Calculations with optB88-vdW in CP2K give the mean nearest-neighbour distance and density of 9 crystals of space group P2/m, collected in the table below. Of all the numbers in the table, only the mean atomic mass is fixed by the formula instead of calculated.

| crystal | mean nearest-neighbour distance (Å) | density (g/cm³) | mean atomic mass (u) |
|---|---|---|---|
| ZrHfTe2Se2 | 2.77 | 6.49 | 113.8 |
| ZrHfSe4 | 2.69 | 6.31 | 97.6 |
| Zr2HfTiSe8 | 2.65 | 5.77 | 86.7 |
| HfSnS4 | 2.57 | 5.10 | 70.9 |
| NbSnS4 | 2.51 | 4.21 | 56.6 |
| ZrMoS4 | 2.47 | 4.40 | 52.6 |
| Si3C | 1.97 | 2.61 | 24.1 |
| Nb2O5 | 1.93 | 4.45 | 38.0 |
| Si3GeO8 | 1.80 | 4.67 | 23.7 |

ZrHfTe2Se2 tops the list for mean nearest-neighbour distance with 2.77 Å, while Si3GeO8 comes last with 1.80 Å. Where the mean atomic mass is higher, the mean nearest-neighbour distance is mostly larger too. The tendency has exceptions, among them Nb2O5 and Si3C. Although the mean atomic mass of Nb2O5 is higher, at 38.0 u against 24.1 u, its mean nearest-neighbour distance is smaller: 1.93 Å against 1.97 Å.